## Selected crystals of space group Pmn2_1 and their calculated volume per atom, density, density of states near the Fermi level and formation energy

The following table presents the volume per atom, density, density of states near the Fermi level and formation energy of 11 crystals of space group Pmn2_1, as calculated with PBEsol using the unnamed code.

| crystal | volume per atom (Å³) | density (g/cm³) | DOS within 0.2 eV of the Fermi level (states/eV per atom) | formation energy (eV/atom) |
|---|---|---|---|---|
| ZrTiN | 13.88 | 6.10 | 0.50 | −1.37 |
| ZrPtSi2 | 15.46 | 9.20 | 0.28 | −0.80 |
| TiPtSi2 | 14.16 | 8.77 | 0.43 | −0.65 |
| CoNiSi2 | 11.59 | 6.23 | 0.33 | −0.62 |
| Pt2SiGe | 15.53 | 13.12 | 0.24 | −0.62 |
| HfPtGe2 | 17.54 | 12.28 | 0.37 | −0.54 |
| TaPtSi2 | 14.53 | 12.35 | 0.53 | −0.44 |
| MnCoCS | 10.58 | 6.20 | 0.60 | −0.07 |
| Cu2AgSn | 15.33 | 9.57 | 0.29 | 0.03 |
| Si2GeC | 14.68 | 3.98 | 0.13 | 0.15 |
| FeRuCS | 10.73 | 7.78 | 0.69 | 0.19 |

In general, the density of states near the Fermi level tends to be lower where the volume per atom is larger. HfPtGe2 and Si2GeC do not follow the tendency. The volume per atom is 17.54 Å³ for HfPtGe2 and 14.68 Å³ for Si2GeC, so larger for HfPtGe2, while the density of states near the Fermi level of HfPtGe2 (0.37 states/eV per atom) is higher than that of Si2GeC (0.13 states/eV per atom). Another exception concerns TaPtSi2, whose volume per atom of 14.53 Å³ is larger than the 11.59 Å³ of CoNiSi2, while its density of states near the Fermi level of 0.53 states/eV per atom is nonetheless higher than the 0.33 states/eV per atom of CoNiSi2. Among the crystals in the table, HfPtGe2 has the largest volume per atom, at 17.54 Å³, and MnCoCS has the smallest volume per atom, at 10.58 Å³.